**The lattice parameter c and band gap of crystals of space group P321 that contain hydrogen**

This table gives the lattice parameter c and band gap of 7 crystals of space group P321 that contain hydrogen. The figures were calculated, using PBEsol within VASP 6.6.1. The mean atomic mass in the table is not a calculated result. It follows directly from the chemical formula.

| crystal | c (Å) | mean atomic mass (u) | band gap (eV) |
|---|---|---|---|
| CaH12Cl2O6 | 3.87 | 10.4 | 5.066 |
| CaH12Br2O6 | 3.92 | 14.7 | 4.152 |
| LiCu2H6 | 3.95 | 15.6 | 0.000 |
| CaH12I2O6 | 4.05 | 19.1 | 3.306 |
| LiAg2H6 | 4.30 | 25.4 | 0.000 |
| LiAu2H6 | 4.37 | 45.2 | 0.000 |
| LiIn2H6 | 4.93 | 27.0 | 0.000 |

The lattice parameter c and the mean atomic mass tend to rise together: a larger lattice parameter c mostly goes with a higher mean atomic mass. One case running against this is LiIn2H6, whose lattice parameter c (4.93 Å) exceeds that of LiAu2H6 (4.37 Å) while its mean atomic mass (27.0 u) is lower than that of LiAu2H6 (45.2 u). The largest lattice parameter c in the table belongs to LiIn2H6, at 4.93 Å, and the smallest to CaH12Cl2O6, at 3.87 Å.